**Calculated effective electron mass, formation energy and Poisson's ratio for crystals that contain indium**

Below are the effective electron mass, formation energy and Poisson's ratio of 9 crystals that contain indium, all computed with PBE using Quantum ESPRESSO.

| crystal | structure | electron mass (mₑ) | formation energy (eV/atom) | Poisson's ratio |
|---|---|---|---|---|
| ScInO3 | P6_3/mmc | 0.296 | −2.47 | 0.327 |
| Al2GaInO6 | R3 | 0.289 | −2.29 | 0.291 |
| MgIn4CdO8 | F-43m | 0.197 | −1.61 | 0.328 |
| ZnIn4CdO8 | F-43m | 0.162 | −1.47 | 0.328 |
| AlInS3 | R3c | 0.131 | −0.76 | 0.304 |
| GaInCdSe4 | I-4 | 0.122 | −0.60 | 0.258 |
| AlInCdTe4 | I-4 | 0.135 | −0.42 | 0.244 |
| GaIn2P3 | Cmc2_1 | 0.064 | −0.29 | 0.265 |
| InP | wurtzite | 0.043 | −0.24 | 0.280 |

Where the Poisson's ratio is higher, the formation energy is usually lower. ZnIn4CdO8 goes against this: its Poisson's ratio is higher than that of Al2GaInO6 (0.328 against 0.291), yet its formation energy is higher (−1.47 eV/atom against −2.29 eV/atom).